**Calculated density of states near the Fermi level and work function for films with (11-20) faces that contain titanium**

Listed are 18 films with (11-20) faces that contain titanium with their density of states near the Fermi level and work function, as calculated in VASP with PBE. Before these calculations, the structures had been relaxed with PBEsol.

```
crystal,crystal structure,film,DOS within 0.2 eV of the Fermi level (states/eV per atom),work function (eV)
LiTiO2(11-20),R-3m,8.6 Å,0.36,2.9
ZrTiVN3(11-20),P3m1,9.1 Å,0.51,3.0
TiCu(11-20),WC type,7.9 Å,1.18,3.2
TiNbC(11-20),P3m1,7.6 Å,0.82,3.3
TiNbAlC(11-20),P-6m2,7.6 Å,0.59,3.4
ZrTiC2(11-20),R-3m,9.6 Å,0.37,3.4
Ti3AlN4(11-20),P3m1,8.0 Å,0.41,3.4
TiAl(11-20),WC type,10.0 Å,0.83,3.5
TiS(11-20),WC type,9.7 Å,0.87,3.5
TiAl3Cu(11-20),P3m1,8.3 Å,0.77,3.9
TiTaC2(11-20),R-3m,9.3 Å,0.38,4.0
TiMoC2(11-20),P-6m2,3.6 Å,0.65,4.0
TiMnSb2(11-20),–,"8 Å, Ti at the surface",0.82,4.1
TiNiSi4(11-20),R-3m,3.6 Å,0.49,4.2
Ti2Co2NiSi4(11-20),P3m1,7.5 Å,0.73,4.3
Ti2Sn(11-20),P6_3/mmc,9.4 Å,0.95,4.3
Ti(11-20),P6/mmm,11.3 Å,1.41,4.4
TiB2(11-20),P6/mmm,10.6 Å,0.45,4.7
```

Of the crystals listed, TiB2(11-20) had the largest work function, 4.7 eV, and LiTiO2(11-20) the smallest work function, 2.9 eV. No clear relation between work function and density of states near the Fermi level was found in this table.